**Calculated maximum gap near the Fermi level and maximum atomic spin moment of point defects in crystals that contain aluminium**

For 13 point defects in crystals that contain aluminium, the maximum gap near the Fermi level and maximum atomic spin moment were calculated with HSE03 using VASP, and the results are collected below. The structures had been relaxed with r2SCAN before these calculations.

| crystal | crystal structure | defect | max. gap near the Fermi level (eV) | max. spin moment of an atom (μB) |
|---|---|---|---|---|
| AlGaB4N6 | Pm | Si-doped, cell of 24 atoms | 1.381 | 0.07 |
| Al2InSbAs2 | Imm2 | Pb-doped, cell of 30 atoms | 0.222 | 0.09 |
| Mg2AlIN2 | I-4m2 | N vacancy, cell of 29 atoms | 1.015 | 0.10 |
| Al2GaB3N6 | P3m1 | Si-doped, cell of 48 atoms | 1.859 | 0.12 |
| Al3B4N7 | R3m | 4.76% C | 2.566 | 0.33 |
| Sc2AlInN4 | Pmm2 | In vacancy, cell of 31 atoms | 1.216 | 0.35 |
| AlIn2N3 | Cm | In vacancy (site 3 of 4), cell of 35 atoms | 0.449 | 0.50 |
| ScAl3O6 | R3 | 16.7% N | 3.242 | 0.55 |
| Al5InN6 | R3 | Al vacancy (site 2 of 3), cell of 23 atoms | 1.592 | 0.57 |
| KAlSiO4 | P6_3 | 12.5% N | 3.794 | 0.58 |
| NbAlO4 | I-4m2 | Al-on-Nb antisite, cell of 30 atoms | 1.901 | 0.69 |
| Al2GaInN4 | P-42m | Ti-doped, cell of 32 atoms | 2.321 | 0.89 |
| MnAl2O4 | spinel | O vacancy, cell of 55 atoms | 3.338 | 4.52 |

The O vacancy in MnAl2O4 has the largest maximum atomic spin moment (4.52 μB) and Si-doped AlGaB4N6 the smallest maximum atomic spin moment (0.07 μB). Crystals with a larger maximum gap near the Fermi level tend to have a larger maximum atomic spin moment as well. The trend does not hold for Al3B4N7 with 4.76% C and the Al vacancy in Al5InN6, among others: Al3B4N7 with 4.76% C has the larger maximum gap near the Fermi level of the two (2.566 eV against 1.592 eV) but a smaller maximum atomic spin moment (0.33 μB against 0.57 μB). The comparison of Si-doped AlGaB4N6 with the In vacancy in AlIn2N3 also runs against the tendency. Si-doped AlGaB4N6 has a larger maximum gap near the Fermi level, 1.381 eV compared with 0.449 eV, while its maximum atomic spin moment, 0.07 μB, is smaller than that of the In vacancy in AlIn2N3, 0.50 μB. A mean maximum atomic spin moment of 1.58 μB holds for the 4 crystals that contain oxygen, compared with 0.34 μB for the remaining ones.